Calculated maximum atomic spin moment, mean nearest-neighbour distance and density of crystals that contain calcium

This table presents the maximum atomic spin moment, mean nearest-neighbour distance and density of 11 crystals that contain calcium. The values were computed with PBEsol using GPAW 26.7.0. The mean atomic mass is obtained from the formula, not from the computational results.

```
crystal,structure,max. spin moment of an atom (μB),mean nearest-neighbour distance (Å),density (g/cm³),mean atomic mass (u)
CaNi5,P6/mmm,0.5,2.46,6.995,56
Ba2CaIrO6,Fm-3m,1.3,2.16,6.944,60
Ca2FePbO6,I4/m,2.2,2.02,6.052,44
Ca2TaFeO6,P4/mmm,2.4,2.05,5.836,41
CaRuO3,cubic perovskite,1.0,2.09,5.453,38
CaFeO2,P4/mmm,2.6,2.04,4.653,32
Ca2FeMoSi2,P-4m2,2.1,2.64,4.085,48
Ca3VAs2C,P-6m2,1.8,2.57,3.648,48
CaCoF4,Cmmm,2.6,2.06,3.592,29
CaTi2S4,I4_1/amd,0.6,2.45,3.322,38
CaMnC2O6,R-3,4.4,1.49,3.214,22
```

The maximum atomic spin moment is largest for CaMnC2O6, with 4.4 μB, and smallest for CaNi5, with 0.5 μB. A larger mean nearest-neighbour distance is usually accompanied by a smaller maximum atomic spin moment in this table. Not every crystal fits. Ca2FeMoSi2 has a larger mean nearest-neighbour distance than CaRuO3 (2.64 Å against 2.09 Å), but a larger maximum atomic spin moment (2.1 μB against 1.0 μB). The same irregularity appears in the comparison of CaCoF4 with Ca2FePbO6, where CaCoF4 combines the larger mean nearest-neighbour distance (2.06 Å, against 2.02 Å) with a maximum atomic spin moment that is larger (2.6 μB, against 2.2 μB). A similar mean nearest-neighbour distance does not imply a similar maximum atomic spin moment: CaRuO3 and CaCoF4 have mean nearest-neighbour distances of 2.09 Å and 2.06 Å but maximum atomic spin moments of 1.0 μB and 2.6 μB.